For 8 crystals of space group P-42_1m, the lattice parameter a, maximum atomic spin moment and formation energy were obtained from PBE+U calculations carried out with VASP, and the results are collected in the following table. The mean atomic mass given in the table is derived from the composition rather than from the calculations. Calculations of this kind do not show whether all of these crystals can be made, and some of them exist only on paper.

| crystal | mean atomic mass (u) | a (Å) | max. spin moment of an atom (μB) | formation energy (eV/atom) |
|---|---|---|---|---|
| Ba2MnSn2O7 | 57 | 8.84 | 4.57 | -2.40 |
| Ba2MnGe2O7 | 49 | 8.60 | 4.58 | -2.63 |
| Sr2CoSn2O7 | 49 | 8.50 | 2.67 | -2.27 |
| Sr2MnSn2O7 | 48 | 8.63 | 4.55 | -2.38 |
| Ca2MnSn2O7 | 40 | 8.69 | 4.56 | -2.33 |
| Mn2ZnGe2O7 | 36 | 7.92 | 4.66 | -1.93 |
| Ca2FeGe2O7 | 33 | 8.16 | 3.71 | -2.50 |
| K2FeP2O7 | 26 | 8.20 | 3.74 | -2.58 |

Of all the entries, Ba2MnSn2O7 shows the largest lattice parameter a (8.84 Å) and Mn2ZnGe2O7 the smallest (7.92 Å). A higher mean atomic mass is usually accompanied by a larger lattice parameter a in this table. Not every crystal fits. Sr2CoSn2O7 has a higher mean atomic mass than Ca2MnSn2O7 (49 u against 40 u), but a smaller lattice parameter a (8.50 Å against 8.69 Å). For the 4 crystals that contain tin, the lattice parameter a averages 8.66 Å. The other crystals have a mean value of 8.22 Å. Replacing one element by its heavier congeners gives Ca2MnSn2O7 8.69 Å, Sr2MnSn2O7 8.63 Å, Ba2MnSn2O7 8.84 Å, and the lattice parameter a changes direction along the way.